Computed formation energy and band gap for a set of crystals of three elements

For 18 crystals of three elements we collect here the formation energy and band gap, obtained from calculations with r2SCAN+D4 in the unnamed code.

| crystal | structure | formation energy (eV/atom) | band gap (eV) |
|---|---|---|---|
| LaInO | P4/nmm | -2.3100 | 0.00 |
| Sr3SiO | Pnma | -1.5009 | 0.55 |
| InCuO2 | P6_3/mmc | -1.3509 | 0.70 |
| CsTe2O6 | Fd-3m | -1.3238 | 0.00 |
| Na3InO2 | Pmmm | -1.0419 | 0.00 |
| Zn5CdSe6 | P3m1 | -0.8064 | 1.50 |
| Ga4Se3S | P3m1 | -0.7111 | 1.57 |
| AgBiO3 | R-3 | -0.7017 | 0.00 |
| InCuI4 | P2/m | -0.6427 | 0.25 |
| GaAlP2 | Pmn2_1 | -0.6269 | 1.87 |
| ZnCdTe2 | Pmc2_1 | -0.5323 | 1.45 |
| BiSbSe3 | Pnma | -0.3567 | 1.14 |
| In4SbAs3 | P-43m | -0.3159 | 0.00 |
| BiSbTe3 | R3m | -0.1977 | 0.53 |
| GaIn2Sb3 | P3m1 | -0.1974 | 0.00 |
| H8C13O | P2/c | -0.0876 | 2.73 |
| AlGaBi2 | I-42d | 0.0144 | 0.00 |
| Ga2PN | P-6m2 | 0.3055 | 0.00 |

Although Ga4Se3S and AgBiO3 share nearly the same formation energy (-0.7111 eV/atom versus -0.7017 eV/atom), they differ clearly in band gap, at 1.57 eV and 0.00 eV. The band gap does not follow the formation energy in any recognisable way across this set. Averaged over the 3 crystals that contain selenium, the band gap is 1.40 eV, compared with 0.54 eV for the remaining ones.